### Computed volume per atom and electronic permittivity for crystals of three elements

This report covers 11 crystals of three elements. Their volume per atom and electronic permittivity were obtained from PBEsol calculations carried out in VASP 6.6.1 and are given in the following table.

| crystal | volume per atom (Å³) | electronic relative permittivity |
|---|---|---|
| NaPF6 (Fm-3m) | 14.9 | 1.668 |
| CaMg3F8 (Pm-3m) | 10.8 | 2.196 |
| K3BrCl2 (P-3m1) | 32.0 | 2.470 |
| Mg2BrCl3 (P-6m2) | 26.4 | 2.875 |
| LaH3O3 (P6_3) | 9.7 | 3.536 |
| CaZnO2 (R3m) | 14.5 | 4.211 |
| Sr3SO2 (P-3m1) | 19.8 | 4.461 |
| Na2CdS2 (Ibam) | 23.2 | 4.603 |
| LaScO3 (P-3m1) | 13.4 | 5.137 |
| Be4CdS5 (R3m) | 16.0 | 5.706 |
| Be3HgS4 (P-43m) | 16.7 | 6.463 |

The values of volume per atom and electronic permittivity do not appear to be related in any systematic way here. The values of volume per atom are bounded by those of K3BrCl2 and LaH3O3, at 32.0 Å³ and 9.7 Å³ respectively.